The table below lists 11 point defects in crystals that contain antimony with their maximum gap near the Fermi level and outward shift of the neighbours, all of them calculated with r2SCAN+rVV10 in the unnamed plane-wave code.

| crystal | crystal structure | defect | max. gap near the Fermi level (eV) | mean outward shift of neighbours (Å) |
|---|---|---|---|---|
| TiCoSb | half-Heusler | Co vacancy, cell of 23 atoms | 0.73 | 0.0 |
| BiSb3Te5Se | R3m | Sb vacancy (site 3 of 3), cell of 29 atoms | 0.37 | 0.0 |
| Ga2InSbAs2 | Imm2 | Ga vacancy, −1% biaxial strain in the (001) plane, cell of 29 atoms | 0.22 | −0.3 |
| ScNiSb | half-Heusler | Sb-on-Sc antisite, cell of 48 atoms | 0.34 | 0.0 |
| Sr2GaSbO6 | I4/m | Sb vacancy, cell of 39 atoms | 2.49 | 0.1 |
| Zr3Ni3Sb4 | I-43d | Ni vacancy, cell of 39 atoms | 0.26 | −0.1 |
| Ge4Sb2Te7 | R-3m | Ge vacancy (site 2 of 2), cell of 51 atoms | 0.39 | 0.0 |
| ScGe2SbTe5 | P3m1 | Te vacancy (next to 3 Sc), cell of 35 atoms | 0.64 | 0.1 |
| GeSb2S4 | R3m | Ge-on-Sb antisite (site 1 of 2), cell of 28 atoms | 0.44 | 0.0 |
| GeSb4Te7 | P-3m1 | Ge-on-Sb antisite (site 1 of 2), cell of 36 atoms | 0.29 | −0.1 |
| Al4Ga4Sb5As3 | Cm | Ga vacancy (site 2 of 4), cell of 31 atoms | 0.21 | −0.2 |

The outward shift of the neighbours and the maximum gap near the Fermi level go the same way on the whole, in that the larger the one, the larger the other, as a rule rather than without fail. The tendency does not hold for every pair. The Te vacancy in ScGe2SbTe5 has the larger outward shift of the neighbours (0.1 Å against 0.0 Å for the Co vacancy in TiCoSb), yet its maximum gap near the Fermi level of 0.64 eV is smaller than that of the Co vacancy in TiCoSb, at 0.73 eV. If you run down the column, the Sb vacancy in Sr2GaSbO6 has the largest maximum gap near the Fermi level at 2.49 eV, and the Ga vacancy in Al4Ga4Sb5As3 has the smallest at 0.21 eV.